## Outward shift of the neighbours, defect formation energy, maximum shift of a host atom and density of states near the Fermi level of point defects in crystals that contain cadmium

Below are the outward shift of the neighbours, defect formation energy, maximum shift of a host atom and density of states near the Fermi level of 6 point defects in crystals that contain cadmium. None of these numbers are measured. They come from r2SCAN calculations done in the unnamed plane-wave code.

| crystal | crystal structure | defect | mean outward shift of neighbours (Å) | defect formation energy (eV) | max. shift of a host atom (Å) | DOS within 0.4 eV of the Fermi level (states/eV per atom) |
|---|---|---|---|---|---|---|
| Cd3Te2Se | C2 | Se vacancy, cell of 23 atoms | 0.050 | 2.51 | 1.22 | 0.0 |
| CdO | rock salt | O vacancy, cell of 31 atoms | -0.021 | 0.80 | 0.02 | 0.0 |
| RbCd4As3 | R-3m | Cd-on-As antisite (8-fold site), cell of 32 atoms | -0.010 | 1.27 | 0.09 | 0.1 |
| CdPbTe2 | R-3m | Pb-on-Te antisite, cell of 28 atoms | 0.034 | 1.87 | 0.25 | 0.2 |
| CsCd4As3 | R-3m | Cd vacancy (4-fold site), cell of 31 atoms | 0.032 | 1.32 | 0.35 | 0.3 |
| CdCu3O4 | P3m1 | O vacancy (site 3 of 4), cell of 31 atoms | 0.362 | 1.75 | 0.37 | 0.8 |

The maximum shift of a host atom and the outward shift of the neighbours broadly move together here. A larger maximum shift of a host atom usually means a larger outward shift of the neighbours, though not in every case. The trend does not hold everywhere. The Se vacancy in Cd3Te2Se has a larger maximum shift of a host atom than the O vacancy in CdCu3O4 (1.22 Å vs. 0.37 Å), and still its outward shift of the neighbours (0.050 Å) is smaller than that of the O vacancy in CdCu3O4 (0.362 Å). The outward shift of the neighbours is largest for the O vacancy in CdCu3O4, with 0.362 Å, and smallest for the O vacancy in CdO, with -0.021 Å.